Calculated net spin moment per atom and density of states near the Fermi level for crystals of two elements

For 18 crystals of two elements, we calculated the net spin moment per atom and density of states near the Fermi level with PBEsol, using the unnamed plane-wave code. The results are given below.

| crystal | net moment per atom (μB) | DOS within 0.2 eV of the Fermi level (states/eV per atom) |
|---|---|---|
| Mn8Cr (I4/mmm) | 0.5 | 1.78 |
| MgRu2 (cubic Laves) | 0.3 | 1.32 |
| ScCo2 (cubic Laves) | 0.5 | 1.28 |
| Fe4N (P-43m) | 1.4 | 1.19 |
| MnFe2 (P-3m1) | 1.7 | 1.18 |
| Cr5Fe (Cmmm) | 0.3 | 1.02 |
| Fe2Pb (P6_3/mmc) | 1.5 | 0.96 |
| Fe2Ge (P6_3/mmc) | 1.1 | 0.95 |
| FeNi (C2/m) | 1.6 | 0.93 |
| GdCu (CsCl type) | 3.6 | 0.85 |
| Co2N3 (P-3m1) | 0.2 | 0.83 |
| Al3Mo (Cu3Au type) | 0.2 | 0.78 |
| CoGe (CsCl type) | 0.4 | 0.77 |
| VAu7 (Fm-3m) | 0.4 | 0.72 |
| VCl2 (fluorite) | 1.0 | 0.71 |
| FeCo (Imma) | 2.2 | 0.69 |
| Au7Mo (Fm-3m) | 0.4 | 0.57 |
| MnO (wurtzite) | 2.5 | 0.16 |

No systematic trend connects the density of states near the Fermi level with the net spin moment per atom in the table.